For 20 crystals of space group P2_1/m that contain oxygen, mean nearest-neighbour distance and band gap were calculated with r2SCAN using the unnamed plane-wave code. The results are tabulated below.

| crystal | mean nearest-neighbour distance (Å) | band gap (eV) |
|---|---|---|
| NaBiO2 | 2.18 | 1.9 |
| Mg2ZnO3 | 2.10 | 3.9 |
| Zr2N2O | 2.08 | 1.4 |
| MgSnO2 | 2.03 | 2.2 |
| SrTiO3 | 1.95 | 4.5 |
| VWO4 | 1.91 | 0.0 |
| MgGeO2 | 1.91 | 2.8 |
| TiSnO3 | 1.89 | 2.3 |
| TaNbO5 | 1.87 | 2.7 |
| PbSeO3 | 1.86 | 3.5 |
| TaVO5 | 1.78 | 1.9 |
| SrSO3 | 1.75 | 4.9 |
| KClO3 | 1.75 | 5.9 |
| BeGa2O4 | 1.73 | 3.5 |
| Y2Si2O7 | 1.72 | 6.0 |
| Lu2Si2O7 | 1.72 | 5.7 |
| BeAlGaO4 | 1.71 | 4.2 |
| BeAl2O4 | 1.70 | 5.2 |
| CsPH2O4 | 1.47 | 6.0 |
| NaHO | 1.40 | 3.7 |

Crystals with a larger band gap mostly have a smaller mean nearest-neighbour distance. Mg2ZnO3 departs from this. Its band gap is larger than that of TaVO5 (3.9 eV against 1.9 eV), yet its mean nearest-neighbour distance is larger (2.10 Å against 1.78 Å).